**Crystals of space group P6_3/mmc, minimum direct gap and mean nearest-neighbour distance**

Calculated minimum direct gap and mean nearest-neighbour distance for 17 crystals of space group P6_3/mmc (r2SCAN+D3(BJ), VASP).

| crystal | minimum direct gap (eV) | mean nearest-neighbour distance (Å) |
|---|---|---|
| ScHO2 | 4.7 | 1.435 |
| PF5 | 8.5 | 1.557 |
| AsF5 | 5.7 | 1.698 |
| SiC | 2.0 | 1.773 |
| HBr | 1.4 | 1.940 |
| GaInO3 | 2.5 | 1.987 |
| GaInS3 | 0.4 | 2.446 |
| Li2S | 4.3 | 2.450 |
| InS | 1.3 | 2.520 |
| MoSe2 | 1.5 | 2.526 |
| WSe2 | 1.6 | 2.530 |
| GaTe | 1.1 | 2.545 |
| HfS2 | 1.2 | 2.554 |
| ZrS2 | 1.1 | 2.582 |
| AgCl | 1.8 | 2.591 |
| SnS2 | 0.6 | 2.609 |
| InTe | 0.8 | 2.814 |

Range of minimum direct gap: from 0.4 eV for GaInS3 up to 8.5 eV for PF5. The minimum direct gap broadly runs against the mean nearest-neighbour distance: a larger mean nearest-neighbour distance usually comes with a smaller minimum direct gap. The trend fails for AgCl and GaInS3. Although the mean nearest-neighbour distance of AgCl is larger (2.591 Å, against 2.446 Å), its minimum direct gap is larger, at 1.8 eV against 0.4 eV. The mean nearest-neighbour distance hardly differs between GaInS3 (2.446 Å) and Li2S (2.450 Å), yet the minimum direct gap does: 0.4 eV against 4.3 eV.